## Maximum zone-centre phonon frequency without LO shift, longitudinal speed of sound and formation energy across crystals that contain germanium

Below you'll find maximum zone-centre phonon frequency without LO shift, longitudinal speed of sound and formation energy for 15 crystals that contain germanium. These are calculated values (PBE, run in VASP).

| crystal | max. phonon at Γ, no LO shift (cm⁻¹) | longitudinal speed of sound (km/s) | formation energy (eV/atom) |
|---|---|---|---|
| Ge2SnTe2Se (P3m1) | 170.9 | 3.2 | −0.1989 |
| Na2CdGe (F-43m) | 180.4 | 3.3 | −0.0981 |
| Ge3Pb (Cmcm) | 241.8 | 3.5 | 0.1548 |
| ZnGeCl6 (R-3) | 291.2 | 3.8 | −0.7723 |
| GeSn (wurtzite) | 222.9 | 4.0 | 0.0432 |
| TiTaGe2 (Amm2) | 301.3 | 4.6 | −0.2884 |
| CaMgGe (half-Heusler) | 217.9 | 5.2 | −0.4951 |
| Si2Ge3Sn (Pmn2_1) | 444.4 | 5.3 | 0.0594 |
| Li2AlGaGe2 (R3m) | 360.5 | 5.4 | −0.2898 |
| HfGeO4 (I-4m2) | 714.3 | 6.0 | −2.5091 |
| WSiGe (Cmcm) | 370.5 | 6.1 | −0.1012 |
| SiGe (Pmma) | 467.1 | 6.2 | 0.0182 |
| ZnGeN2 (R3m) | 741.4 | 6.5 | −0.0073 |
| Si3Ge (P3m1) | 480.9 | 7.2 | 0.0271 |
| Si5Ge (P3m1) | 493.3 | 7.7 | 0.0106 |

At the top end for longitudinal speed of sound is Si5Ge with 7.7 km/s. At the bottom is Ge2SnTe2Se with 3.2 km/s. There is a general tendency for the longitudinal speed of sound to be higher where the maximum zone-centre phonon frequency without LO shift is higher, with some exceptions.

ZnGeCl6 and CaMgGe go against it. The maximum zone-centre phonon frequency without LO shift of ZnGeCl6 is higher than that of CaMgGe (291.2 cm⁻¹ and 217.9 cm⁻¹), but the longitudinal speed of sound of ZnGeCl6 is lower: 3.8 km/s compared with 5.2 km/s. For the 5 crystals that contain silicon, the mean longitudinal speed of sound is 6.5 km/s. For all the others it is 4.5 km/s.